### Calculated Debye temperature and lattice parameter c of crystals of space group C222 that contain oxygen

Using MACE with MACE-MPA-0, we calculated the Debye temperature and lattice parameter c of 6 crystals of space group C222 that contain oxygen. The results are tabulated here.

```
crystal    elastic Debye temperature (K)  c (Å)
Si3Sn9O16                         282.68   5.82
Hf3WO8                            321.30   5.71
Sc2TaNbO8                         438.54   5.60
TaNbCr2O8                         483.77   5.58
HfTaGe2O8                         401.47   5.53
ZrHfGe2O8                         450.92   5.48
```

The highest Debye temperature in the table belongs to TaNbCr2O8 (483.77 K), the lowest to Si3Sn9O16 (282.68 K). In general, lattice parameter c falls as Debye temperature rises in this set.

Compared with HfTaGe2O8, Sc2TaNbO8 has a higher Debye temperature (438.54 K versus 401.47 K) and yet a larger lattice parameter c (5.60 Å versus 5.53 Å). On average, Debye temperature is 441.26 K for the 3 crystals that contain tantalum and 351.63 K for the rest.